Below are calculated Young's modulus, elastic constant C11 and formation energy for 12 crystals that contain phosphorus. Method: PET-OMAD-S, program: UPET 0.3.1.

```json
[
  {"crystal": "Hf2Si2PI", "structure": "P4mm", "Young's modulus (GPa)": 106.08, "C11 (GPa)": 203.15, "formation energy (eV/atom)": -0.70},
  {"crystal": "Ga7Sb3P4", "structure": "R3", "Young's modulus (GPa)": 93.54, "C11 (GPa)": 120.53, "formation energy (eV/atom)": -0.25},
  {"crystal": "ZnBeGeSnP4", "structure": "I-4", "Young's modulus (GPa)": 114.63, "C11 (GPa)": 116.74, "formation energy (eV/atom)": -0.21},
  {"crystal": "Ga2In3As3P2", "structure": "R3m", "Young's modulus (GPa)": 78.25, "C11 (GPa)": 107.16, "formation energy (eV/atom)": -0.23},
  {"crystal": "CdGeP2", "structure": "I-42d", "Young's modulus (GPa)": 86.52, "C11 (GPa)": 105.25, "formation energy (eV/atom)": -0.10},
  {"crystal": "Ga4Sb2AsP", "structure": "R3m", "Young's modulus (GPa)": 76.87, "C11 (GPa)": 100.76, "formation energy (eV/atom)": -0.19},
  {"crystal": "In6As5P", "structure": "P3m1", "Young's modulus (GPa)": 68.23, "C11 (GPa)": 96.52, "formation energy (eV/atom)": -0.19},
  {"crystal": "Al5Sb4P", "structure": "R3m", "Young's modulus (GPa)": 72.61, "C11 (GPa)": 96.46, "formation energy (eV/atom)": -0.16},
  {"crystal": "Ca2ZnP2", "structure": "I4/mmm", "Young's modulus (GPa)": 43.57, "C11 (GPa)": 82.91, "formation energy (eV/atom)": -0.85},
  {"crystal": "Ga2In4Sb5P", "structure": "P3m1", "Young's modulus (GPa)": 55.85, "C11 (GPa)": 73.16, "formation energy (eV/atom)": -0.08},
  {"crystal": "Na3PSe4", "structure": "P-42_1c", "Young's modulus (GPa)": 27.05, "C11 (GPa)": 39.31, "formation energy (eV/atom)": -0.74},
  {"crystal": "K4ZnAsP", "structure": "R3m", "Young's modulus (GPa)": 19.00, "C11 (GPa)": 29.44, "formation energy (eV/atom)": -0.40}
]
```

I don't see any clear relation between formation energy and Young's modulus in this table. Ga2In4Sb5P has the highest formation energy in the table at -0.08 eV/atom, and Ca2ZnP2 the lowest at -0.85 eV/atom. Mean formation energy: -0.17 eV/atom for the 4 crystals that contain antimony, -0.43 eV/atom for all others.